Point defects in crystals that contain tellurium: maximum shift of a host atom and defect formation energy

Here we compare 10 point defects in crystals that contain tellurium. For each, the table gives the maximum shift of a host atom and defect formation energy. These were calculated with MACE-MPA-0+D3(BJ), using MACE.

| crystal | crystal structure | defect | max. shift of a host atom (Å) | defect formation energy (eV) |
|---|---|---|---|---|
| Ga4Te3Se | P3m1 | Li interstitial, +2.25% biaxial strain in the (0001) plane, cell of 33 atoms | 0.056 | −0.95 |
| Mo4Te2Se5S | Pm | Se-on-Te antisite (site 2 of 2), cell of 24 atoms | 0.027 | −0.78 |
| Bi3SbTe6 | – | Sb-on-Bi antisite (site 1 of 3), sheet, cell of 20 atoms | 0.094 | 0.29 |
| WMo3Te2Se6 | P3m1 | W-on-Mo antisite (site 1 of 3), cell of 36 atoms | 0.026 | 0.48 |
| Te | C2 | Te vacancy (site 2 of 2), −2% biaxial strain in the (11-20) plane, cell of 23 atoms | 0.190 | 0.60 |
| Cd2Hg2TeSe3 | Pm | Hg vacancy (next to 3 Se and 1 Te), cell of 31 atoms | 0.445 | 0.91 |
| Mo4Te3SeS4 | Cm | Te-on-S antisite (site 2 of 4), cell of 24 atoms | 0.158 | 1.16 |
| Zn3HgTe2Se2 | Pmm2 | Zn vacancy (site 3 of 3), cell of 31 atoms | 0.240 | 1.61 |
| BiTeI | P3m1 | Bi vacancy, cell of 26 atoms | 0.145 | 2.45 |
| Mo2TeSe3 | P3m1 | Se-on-Mo antisite (next to 6 Se), cell of 24 atoms | 0.234 | 3.72 |

Of all crystals in the table, the Hg vacancy in Cd2Hg2TeSe3 has the largest maximum shift of a host atom, at 0.445 Å. The smallest maximum shift of a host atom belongs to the W-on-Mo antisite in WMo3Te2Se6, at 0.026 Å. Crystals with a higher defect formation energy mostly have a larger maximum shift of a host atom as well. This is a tendency, not a strict rule. An exception appears with the Bi vacancy in BiTeI and the Hg vacancy in Cd2Hg2TeSe3. Of the two, the Bi vacancy in BiTeI has the higher defect formation energy: 2.45 eV versus 0.91 eV. Its maximum shift of a host atom, however, is smaller: 0.145 Å versus 0.445 Å. Likewise, compare the W-on-Mo antisite in WMo3Te2Se6 with the Li interstitial in Ga4Te3Se. The defect formation energy of the W-on-Mo antisite in WMo3Te2Se6 is 0.48 eV, and that of the Li interstitial in Ga4Te3Se is −0.95 eV. The higher defect formation energy belongs to the W-on-Mo antisite in WMo3Te2Se6. The maximum shift of a host atom of the W-on-Mo antisite in WMo3Te2Se6 is nevertheless smaller, with 0.026 Å against 0.056 Å. We treat only neutral defects. The energies assume atoms come from or go to the pure elements.